**Computed band gap, transverse speed of sound and shear modulus for a set of crystals that contain hydrogen**

Quantum ESPRESSO calculations at the PBEsol level supplied the band gap, transverse speed of sound and shear modulus of the 13 crystals that contain hydrogen collected here.

| crystal | structure | band gap (eV) | transverse speed of sound (km/s) | shear modulus (GPa) |
|---|---|---|---|---|
| LiSrH3 | cubic perovskite | 1.62 | 4.1 | 50.6 |
| LaH2 | fluorite | 0.00 | 2.5 | 33.0 |
| Cs3KH4 | Pm-3m | 1.35 | 1.6 | 7.9 |
| BaSrHN | Cm | 1.82 | 2.2 | 23.0 |
| YHSe | P-6m2 | 1.36 | 3.5 | 70.6 |
| K2MgH4 | I4/mmm | 3.35 | 3.4 | 18.9 |
| RbH | rock salt | 2.70 | 1.8 | 9.1 |
| KNaH2 | P4/mmm | 2.32 | 3.1 | 14.1 |
| Ba3Al3SiGe2H3 | R3 | 0.63 | 3.0 | 40.3 |
| CaGaGeH | P3m1 | 0.27 | 3.1 | 43.3 |
| H4BrN | P-43m | 4.20 | 2.2 | 12.6 |
| RbK3H4 | Pm-3m | 2.91 | 2.4 | 10.7 |
| KHF2 | I4/mcm | 7.10 | 2.5 | 15.0 |

The highest transverse speed of sound in the table belongs to LiSrH3, at 4.1 km/s, and the lowest transverse speed of sound to Cs3KH4, at 1.6 km/s. A higher shear modulus generally goes with a higher transverse speed of sound here, although individual crystals may not follow it. The rule does not hold for every pair. LaH2 has a higher shear modulus than KNaH2 (33.0 GPa against 14.1 GPa), yet a lower transverse speed of sound (2.5 km/s against 3.1 km/s). With PBEsol, calculated band gaps usually come out smaller than in measurements.